Minimum direct gaps of crystals of space group P4/mmm

Below are calculated values of minimum direct gaps for 14 crystals of space group P4/mmm. The calculations used HSE03 in the unnamed code. Before these calculations, each structure had been relaxed with PBE. The mean atomic mass is not a calculated result. It follows from the formula.

```
crystal,minimum direct gap (eV),mean atomic mass (u)
LiLaTi2O6,3.474,33.76
LaTi2AgO6,3.351,43.85
LiGe2BiO6,3.145,45.72
LiTi2BiO6,3.580,40.76
LaTi2AuO6,2.919,52.76
NaLaTi2O6,3.421,35.36
SrCaGe2O6,2.452,36.90
BaSrTi2O6,3.183,41.67
LaTi2CuO6,3.042,39.42
K2TaSbO6,2.344,47.69
K2TaVO6,1.340,40.61
LiZr2BiO6,3.506,49.44
K2TaNbO6,3.006,44.80
LiHf2BiO6,3.596,66.89
```

Of all entries, LiHf2BiO6 shows the largest minimum direct gap (3.596 eV). The smallest minimum direct gap belongs to K2TaVO6 (1.340 eV). The mean atomic mass and the minimum direct gap show no clear relation in this table.